### The band gap, electron affinity and ionisation energy of films with (001) faces that contain selenium

Calculations with r2SCAN, performed in VASP, provide the band gap, electron affinity and ionisation energy of 9 films with (001) faces that contain selenium, which are shown in the table. Before these calculations, the structures had been relaxed with PBE.

| crystal | crystal structure | film | band gap (eV) | electron affinity (eV) | ionisation energy (eV) |
|---|---|---|---|---|---|
| Si5Se2O8(001) | – | 9 Å, Se at the surface | 2.83 | 3.93 | 6.77 |
| Ge3SeO5(001) | – | 11 Å, Se at the surface | 1.62 | 5.01 | 6.63 |
| Ge5Se2O8(001) | – | 9 Å, Se at the surface | 1.56 | 5.07 | 6.63 |
| PbSe(001) | rock salt | 18.6 Å | 1.17 | 3.52 | 4.69 |
| BaAg2SnSe4(001) | I222 | 12.9 Å | 0.92 | 4.09 | 5.01 |
| SnSe2(001) | Fd-3m | 5.5 Å | 0.86 | 4.91 | 5.77 |
| Ti3Se2O4(001) | – | 7 Å, Se at the surface | 0.82 | 5.61 | 6.43 |
| SnSe(001) | rock salt | 9.1 Å | 0.47 | 3.82 | 4.29 |
| CoSe2(001) | Pa-3 | 5.8 Å | 0.44 | 4.75 | 5.19 |

Among the crystals in the table, Si5Se2O8(001) has the highest ionisation energy, at 6.77 eV, and SnSe(001) the lowest, at 4.29 eV. As a rule, though not without exceptions, the crystals whose ionisation energy is higher are also those whose band gap is larger. Not every pair follows this rule. With 6.43 eV against 4.69 eV, Ti3Se2O4(001) has a higher ionisation energy than PbSe(001), but its band gap is smaller: 0.82 eV compared with 1.17 eV. Of the crystals listed, 4 contain oxygen. Their mean ionisation energy is 6.62 eV, while the mean for all others is 4.99 eV.